## A survey of net spin moment per atom, density, degree of spin polarisation near the Fermi level and volume per atom in crystals of space group P2/m

The following table gathers calculated values of the net spin moment per atom, density, degree of spin polarisation near the Fermi level and volume per atom for 6 crystals of space group P2/m. All of them come from PBEsol calculations carried out in GPAW.

```
crystal,net moment per atom (μB),density (g/cm³),degree of spin polarisation (%),volume per atom (Å³)
FeNiPd2,1.090,10.4,69.6,13.05
FeCo2Pd,1.610,9.8,67.0,11.92
VPtTe4,0.264,8.5,47.9,24.75
NiCu,0.171,9.3,47.6,10.86
MnCr3S4,1.215,5.3,9.3,13.36
MnFeB8,0.044,4.6,8.5,7.11
```

The density spans a range from 4.6 g/cm³ for MnFeB8 to 10.4 g/cm³ for FeNiPd2. There is a general tendency for the degree of spin polarisation near the Fermi level to be higher where the density is higher. One exception is NiCu: its density of 9.3 g/cm³ is higher than that of VPtTe4 (8.5 g/cm³), but its degree of spin polarisation near the Fermi level, 47.6 %, is lower than the 47.9 % of VPtTe4.